# Crystals that contain iron: band gaps

For 11 crystals that contain iron, the band gaps were calculated with G0W0@PBEsol in VASP 6.6.1 and are given in the table. The geometries come from a prior relaxation with PBEsol. No calculation lies behind the mean atomic mass. The formula fixes it.

| crystal | structure | band gap (eV) | mean atomic mass (u) |
|---|---|---|---|
| FeMo | CsCl type | 0.00 | 76 |
| NbFeSb | half-Heusler | 0.36 | 90 |
| FePI | Pmn2_1 | 0.40 | 71 |
| FeAs2 | Pnnm | 0.44 | 69 |
| VFeSb | half-Heusler | 0.45 | 76 |
| FeP2 | Pnnm | 0.53 | 39 |
| FeAsI | Pmn2_1 | 0.54 | 86 |
| FeSbI | Pmn2_1 | 0.58 | 102 |
| FeRuS4 | P2/m | 0.64 | 48 |
| TaFeSb | half-Heusler | 0.66 | 120 |
| FeSe2 | Pnnm | 0.69 | 71 |

Band gap does not follow mean atomic mass in any clear way across these crystals. Going down the group gives no monotonic change in band gap: VFeSb 0.45 eV, NbFeSb 0.36 eV, TaFeSb 0.66 eV. Band gap ranges from 0.00 eV for FeMo to 0.69 eV for FeSe2.